### Results for crystals that contain tantalum: mean nearest-neighbour distance, density, density of states near the Fermi level and Fermi velocity

For this table we calculated the mean nearest-neighbour distance, density, density of states near the Fermi level and Fermi velocity of 15 crystals that contain tantalum, using LDA as implemented in Quantum ESPRESSO.

| crystal | structure | mean nearest-neighbour distance (Å) | density (g/cm³) | DOS within 0.2 eV of the Fermi level (states/eV per atom) | mean Fermi velocity (×10⁵ m/s) |
|---|---|---|---|---|---|
| TaMo2 | Fmmm | 2.68 | 13.18 | 0.494 | 8.1 |
| TaW3 | Fm-3m | 2.73 | 19.32 | 0.385 | 8.0 |
| HfTaC2 | P4/mmm | 2.24 | 14.09 | 0.266 | 7.9 |
| TaNbC2 | P-6m2 | 2.21 | 11.51 | 0.415 | 6.4 |
| TaIr3 | Cu3Au type | 2.73 | 21.93 | 0.357 | 6.2 |
| TaCuIr2 | P4/mmm | 2.66 | 18.82 | 0.184 | 5.8 |
| TaNbSi2 | P4/mmm | 2.53 | 8.44 | 0.624 | 5.5 |
| TaRu | P4/mmm | 2.71 | 15.43 | 0.971 | 5.2 |
| TaRu3 | Cu3Au type | 2.71 | 14.33 | 1.058 | 5.1 |
| TaCo2Cu | P4/mmm | 2.50 | 12.99 | 0.161 | 4.3 |
| ZrTaSi2 | R-3m | 2.57 | 7.85 | 0.572 | 4.3 |
| Ta2PtW | P4/mmm | 2.76 | 19.12 | 0.786 | 4.1 |
| TaMoC2 | P-3m1 | 2.20 | 11.71 | 0.559 | 4.0 |
| TaAlCoRu | P4mm | 2.57 | 11.48 | 0.565 | 3.4 |
| TaSiC2 | P3m1 | 1.94 | 8.11 | 0.498 | 3.3 |

Looking at density and mean nearest-neighbour distance side by side, most crystals with a higher density also show a larger mean nearest-neighbour distance. One exception is TaMoC2. Its density is higher than that of ZrTaSi2 (11.71 g/cm³ against 7.85 g/cm³), yet its mean nearest-neighbour distance is smaller (2.20 Å against 2.57 Å). HfTaC2 and TaAlCoRu also go against the tendency: HfTaC2 has the higher density of the two (14.09 g/cm³ against 11.48 g/cm³), yet its mean nearest-neighbour distance is smaller (2.24 Å against 2.57 Å). Of all entries, TaSiC2 has the smallest mean nearest-neighbour distance and Ta2PtW the largest, at 1.94 Å and 2.76 Å respectively.

With LDA, calculated volumes are usually a bit smaller than measured ones, and densities a bit larger as a result.